### Crystals of three elements: formation energy, effective hole mass and band gap

Using VASP 6.6.1 at the PBE+D3(BJ) level, we obtained the formation energy, effective hole mass and band gap of 6 crystals of three elements, as listed below. As is usual for PBE+D3(BJ), the calculated band gaps tend to be smaller than those measured.

| crystal | structure | formation energy (eV/atom) | hole mass (mₑ) | band gap (eV) |
|---|---|---|---|---|
| SiGeP2 | Cm | −0.0710 | 0.3 | 0.36 |
| Sn3SeS5 | P3m1 | −0.4960 | 0.5 | 0.77 |
| Sn2Se3S | Cm | −0.4024 | 0.6 | 0.51 |
| Zn3Pb5O8 | P4mm | −1.1013 | 0.8 | 0.44 |
| InSbI6 | R3 | −0.7412 | 1.2 | 1.39 |
| Sb2Br5Cl | Amm2 | −0.8092 | 1.4 | 2.83 |

With few exceptions, the effective hole mass is larger where the band gap is larger. One departure from this trend involves Sn3SeS5 and Zn3Pb5O8: although the band gap of Sn3SeS5 is larger (0.77 eV versus 0.44 eV), its effective hole mass, 0.5 mₑ, is smaller than that of Zn3Pb5O8, 0.8 mₑ.